### The band gaps of crystals that contain magnesium

For 11 crystals that contain magnesium we have calculated the band gaps with G0W0@LDA, using ABINIT, and the results are collected in the following table. A word on the structures: they were relaxed with PBE before the calculations reported here. The mean atomic mass needs no calculation of this kind, since the formula determines it.

| crystal | band gap (eV) | mean atomic mass (u) |
|---|---|---|
| MgO (rock salt) | 7.2 | 20.2 |
| MgO (wurtzite) | 5.8 | 20.2 |
| MgS (zinc blende) | 5.0 | 28.2 |
| MgCl2 (rutile) | 7.1 | 31.7 |
| RbMgF3 (cubic perovskite) | 11.1 | 33.4 |
| Mg2SeS (P3m1) | 3.9 | 39.9 |
| MgZrSeC (P3m1) | 1.4 | 51.6 |
| Mg2TeS (P4/mmm) | 2.0 | 52.1 |
| NaMgSb (P4/nmm) | 1.6 | 56.4 |
| MgTe (NiAs type) | 1.4 | 76.0 |
| MgTe (zinc blende) | 3.4 | 76.0 |

As a broad tendency, the crystals with the larger band gap are those with the lower mean atomic mass, but the tendency admits exceptions. One departure from the rule is found in MgTe (zinc blende), whose band gap of 3.4 eV is larger than the 1.4 eV of MgZrSeC, while its mean atomic mass of 76.0 u is higher than the 51.6 u of MgZrSeC. The 3 crystals that contain tellurium have a mean band gap of 2.3 eV, the others one of 5.4 eV.